Calculated Fermi velocities of crystals that contain cadmium

Listed below are 10 crystals that contain cadmium with their Fermi velocities, as computed with PBE in GPAW 26.7.0. Before these calculations, the structures had been relaxed with PBEsol. The column of mean atomic mass depends only on the formula of each crystal, not on the calculations.

```json
[
  {"crystal": "HgCdTe2", "structure": "R-3m", "mean Fermi velocity (×10⁵ m/s)": 6.5, "mean atomic mass (u)": 142},
  {"crystal": "Cd3Au", "structure": "Cu3Au type", "mean Fermi velocity (×10⁵ m/s)": 12.4, "mean atomic mass (u)": 134},
  {"crystal": "CdTe", "structure": "rock salt", "mean Fermi velocity (×10⁵ m/s)": 5.6, "mean atomic mass (u)": 120},
  {"crystal": "CdPbTeS", "structure": "Pmm2", "mean Fermi velocity (×10⁵ m/s)": 5.9, "mean atomic mass (u)": 120},
  {"crystal": "Cd2TeS", "structure": "R-3m", "mean Fermi velocity (×10⁵ m/s)": 5.2, "mean atomic mass (u)": 96},
  {"crystal": "CdSe", "structure": "rock salt", "mean Fermi velocity (×10⁵ m/s)": 4.2, "mean atomic mass (u)": 96},
  {"crystal": "ZnCdSe2", "structure": "R-3m", "mean Fermi velocity (×10⁵ m/s)": 4.2, "mean atomic mass (u)": 84},
  {"crystal": "LiCdAg2", "structure": "Heusler", "mean Fermi velocity (×10⁵ m/s)": 11.9, "mean atomic mass (u)": 84},
  {"crystal": "CrCdTeS", "structure": "P3m1", "mean Fermi velocity (×10⁵ m/s)": 3.5, "mean atomic mass (u)": 81},
  {"crystal": "CdSnN2", "structure": "R3m", "mean Fermi velocity (×10⁵ m/s)": 1.9, "mean atomic mass (u)": 65}
]
```

The table shows a tendency for the mean atomic mass to rise with the Fermi velocity. LiCdAg2 and CdTe are one exception. LiCdAg2 has the higher Fermi velocity of the two, 11.9 ×10⁵ m/s compared with 5.6 ×10⁵ m/s, while its mean atomic mass, 84 u, is lower than that of CdTe, 120 u. The Fermi velocity is highest for Cd3Au, at 12.4 ×10⁵ m/s, and lowest for CdSnN2, at 1.9 ×10⁵ m/s.